Calculations with PBE, carried out in VASP 6.6.1, provide the band gap, mean nearest-neighbour distance, electron affinity and surface energy of the 10 films that contain arsenic listed below.

```
crystal	crystal structure	film	band gap (eV)	mean nearest-neighbour distance (Å)	electron affinity (eV)	surface energy (J/m²)
In3SbAs2(100)	Imm2	6.7 Å	0.46	2.706	4.34	0.4
InAs(110)	zinc blende	13.1 Å	0.50	2.663	4.35	0.4
In3As2P(11-20)	P3m1	6.5 Å	0.62	2.616	4.40	0.5
GaIn2As3(100)	Imm2	6.4 Å	0.50	2.553	4.43	0.5
Al2GaSbAs2(11-20)	P3m1	8.4 Å	0.94	2.505	4.07	0.5
Al3Ga2Sb2As3(010)	Cm	4.2 Å	1.57	2.477	3.72	0.5
GaAs(110)	zinc blende	10.2 Å	0.84	2.474	4.07	0.6
Ga4SbAs2P(010)	Cm	8.2 Å	1.03	2.447	3.89	0.5
Ga3SbAsP(11-20)	P3m1	4.1 Å	1.43	2.414	3.76	0.4
Al3AsP2(100)	Pmn2_1	5.9 Å	0.38	2.373	5.10	0.9
```

Of the crystals in the table, Al3AsP2(100) has the largest electron affinity, at 5.10 eV, and Al3Ga2Sb2As3(010) has the smallest, at 3.72 eV. As a rule, though not without exceptions, the crystals with the larger electron affinity are those with the smaller band gap. The tendency is not followed by In3As2P(11-20) and In3SbAs2(100). Here In3As2P(11-20) has the larger electron affinity, 4.40 eV compared with 4.34 eV, while its band gap of 0.62 eV is larger than the value of 0.46 eV for In3SbAs2(100). Separating the 6 crystals that contain gallium from the rest gives mean electron affinities of 3.99 eV and 4.55 eV, respectively.